The table reports distance to the site's neighbours and change in volume per atom for 13 point defects in crystals that contain silicon. These values were not measured but calculated, with GFN1-xTB in tblite.

| crystal | crystal structure | defect | mean distance to neighbours (Å) | change in volume (%) |
|---|---|---|---|---|
| SiGe4Sn3 | P-43m | 25% P | 2.527 | -10.92 |
| SiSn | Pmma | S-doped, cell of 32 atoms | 2.583 | -3.20 |
| SiGe3Sn4 | P3m1 | Ag-doped, cell of 32 atoms | 2.487 | -1.40 |
| Si7SnC8 | R3m | 4.76% P | 1.846 | -0.72 |
| Si3Ge3Sn2 | Cm | 12.5% Ga | 2.501 | -0.43 |
| SiGe5Sn2 | I-4 | Al-doped, cell of 32 atoms | 2.456 | 0.20 |
| SiGe5 | Imm2 | In-doped, +1% biaxial strain in the (001) plane, cell of 30 atoms | 2.680 | 0.28 |
| SiGe | P-6m2 | 4.17% Al, +0.8% biaxial strain in the (0001) plane | 2.478 | 0.39 |
| SiGe4 | R3m | Ga-doped, cell of 30 atoms | 2.546 | 0.46 |
| Si4SnC5 | I-4m2 | In-doped, cell of 50 atoms | 2.198 | 0.57 |
| SiGe2Sn | P-4m2 | 6.25% Sb | 2.722 | 0.80 |
| Si5Ge3 | Cmm2 | 5% Ga | 2.530 | 0.85 |
| Si5SnC6 | R3 | 10% In | 2.212 | 2.77 |

The distance to the site's neighbours and the change in volume per atom do not appear to be related in any systematic way here.